**Table of effective hole mass, density, band gap and formation energy for crystals of space group R3m that contain phosphorus**

What follows is a table of effective hole mass, density, band gap and formation energy for 12 crystals of space group R3m that contain phosphorus, computed with VASP 6.6.1 at the PBEsol level.

| crystal | hole mass (mₑ) | density (g/cm³) | band gap (eV) | formation energy (eV/atom) |
|---|---|---|---|---|
| Al4GaAs2P3 | 0.264 | 3.27 | 0.973 | −0.49 |
| AlCdPS | 0.334 | 3.78 | 1.787 | −0.61 |
| Al3Ga4P7 | 0.276 | 3.38 | 1.377 | −0.48 |
| AlIn4As2P3 | 0.087 | 4.76 | 0.348 | −0.24 |
| Ga3InP4 | 0.223 | 4.35 | 1.010 | −0.33 |
| B4Sb2AsP | 0.234 | 5.35 | 0.416 | 0.19 |
| RbK3ZnP2 | 2.031 | 2.28 | 0.898 | −0.37 |
| ZnInPS | 0.205 | 4.48 | 0.701 | −0.44 |
| GaFeP2O6 | 2.310 | 3.72 | 0.394 | −1.55 |
| Al8Sb4As3P | 0.199 | 3.87 | 0.394 | −0.24 |
| Al2In3P5 | 0.236 | 3.94 | 1.142 | −0.32 |
| Ga4InAsP4 | 0.190 | 4.55 | 0.820 | −0.32 |

Across the table, crystals with a higher density tend to have a smaller effective hole mass, although the trend is not strict. An example that runs the other way is B4Sb2AsP, whose density of 5.35 g/cm³ is higher than the 3.87 g/cm³ of Al8Sb4As3P, while its effective hole mass, 0.234 mₑ, is larger than the 0.199 mₑ found for Al8Sb4As3P. The density hardly separates AlCdPS (3.78 g/cm³) from GaFeP2O6 (3.72 g/cm³), while the effective hole mass does: 0.334 mₑ against 2.310 mₑ. Among the crystals listed, the largest effective hole mass belongs to GaFeP2O6 (2.310 mₑ) and the smallest effective hole mass to AlIn4As2P3 (0.087 mₑ).